## Computed formation energy and volume per atom for crystals that contain germanium

The following table summarizes the formation energy and volume per atom of 7 crystals that contain germanium, as calculated with VASP at the revPBE level. Unlike the other columns, the mean atomic mass is determined by the composition alone and was not calculated.

\begin{tabular}{lrrr}
\hline
crystal & mean atomic mass (u) & formation energy (eV/atom) & volume per atom (Å³) \\
\hline
GeSnO4 (P2\_1/c) & 42.56 & -1.440 & 11.4 \\
Sr2ZrGeO6 (Fm-3m) & 43.51 & -2.614 & 13.1 \\
NbGe2 (P6\_222) & 79.39 & -0.319 & 16.7 \\
SiGeSn2O8 (P1) & 38.84 & -1.635 & 19.4 \\
Ge2Sn3C (P3m1) & 85.57 & 0.422 & 24.6 \\
Si2Ge3Sn (C222\_1) & 65.46 & 0.062 & 24.9 \\
Si2Ge3Sn (C222) & 65.46 & 0.074 & 24.9 \\
\hline
\end{tabular}

Crystals with a higher formation energy tend to have a larger volume per atom as well. An exception is found for Ge2Sn3C and Si2Ge3Sn (C222_1). The formation energy of Ge2Sn3C is higher (0.422 eV/atom against 0.062 eV/atom), yet its volume per atom is smaller (24.6 Å³ against 24.9 Å³).

Measured volumes are, as a rule, slightly smaller than those calculated with revPBE. The calculated densities are accordingly somewhat too low.